The values in this table are band gap and surface energy for 15 films with (10-10) faces that contain selenium, calculated in VASP at the PBEsol level.

<table>
<tr><th>crystal</th><th>crystal structure</th><th>film</th><th>band gap (eV)</th><th>surface energy (J/m²)</th></tr>
<tr><td>Bi2Se(10-10)</td><td>P-3m1</td><td>3.6 Å</td><td>0.00</td><td>0.40</td></tr>
<tr><td>NiSe(10-10)</td><td>NiAs type</td><td>12.7 Å</td><td>0.00</td><td>0.66</td></tr>
<tr><td>Sr4Se3S(10-10)</td><td>R-3m</td><td>3.8 Å</td><td>0.00</td><td>0.82</td></tr>
<tr><td>FeSe(10-10)</td><td>NiAs type</td><td>12.9 Å</td><td>0.00</td><td>0.82</td></tr>
<tr><td>Cd3Se2S(10-10)</td><td>P-3m1</td><td>13.6 Å</td><td>0.00</td><td>0.56</td></tr>
<tr><td>Ba2TiMnSe6(10-10)</td><td>P-3m1</td><td>18.0 Å</td><td>0.00</td><td>0.26</td></tr>
<tr><td>VSe(10-10)</td><td>NiAs type</td><td>15.8 Å</td><td>0.00</td><td>0.80</td></tr>
<tr><td>CoSe(10-10)</td><td>NiAs type</td><td>12.3 Å</td><td>0.00</td><td>0.65</td></tr>
<tr><td>SnPb2Te2Se(10-10)</td><td>P-3m1</td><td>11.5 Å</td><td>0.30</td><td>0.44</td></tr>
<tr><td>Mg6Te5Se(10-10)</td><td>P-3m1</td><td>3.6 Å</td><td>0.41</td><td>0.52</td></tr>
<tr><td>Pb2SeS(10-10)</td><td>R-3m</td><td>3.7 Å</td><td>0.55</td><td>0.49</td></tr>
<tr><td>Mg3Se2S(10-10)</td><td>P-3m1</td><td>13.1 Å</td><td>0.70</td><td>1.11</td></tr>
<tr><td>Zn2CdSe3(10-10)</td><td>P6_3mc</td><td>7.1 Å</td><td>1.48</td><td>0.30</td></tr>
<tr><td>Al6SeC3S2(10-10)</td><td>P31m</td><td>10.4 Å</td><td>1.53</td><td>1.15</td></tr>
<tr><td>CdSe(10-10)</td><td>wurtzite</td><td>3.7 Å</td><td>1.73</td><td>0.27</td></tr>
</table>

The surface energy does not say much about the band gap here. The two do not follow any clear pattern. The mean surface energy is 0.83 J/m² for the 5 crystals that contain sulfur and 0.51 J/m² for all the others. At the top end of the surface energy column sits Al6SeC3S2(10-10) with 1.15 J/m². At the bottom end sits Ba2TiMnSe6(10-10) with 0.26 J/m².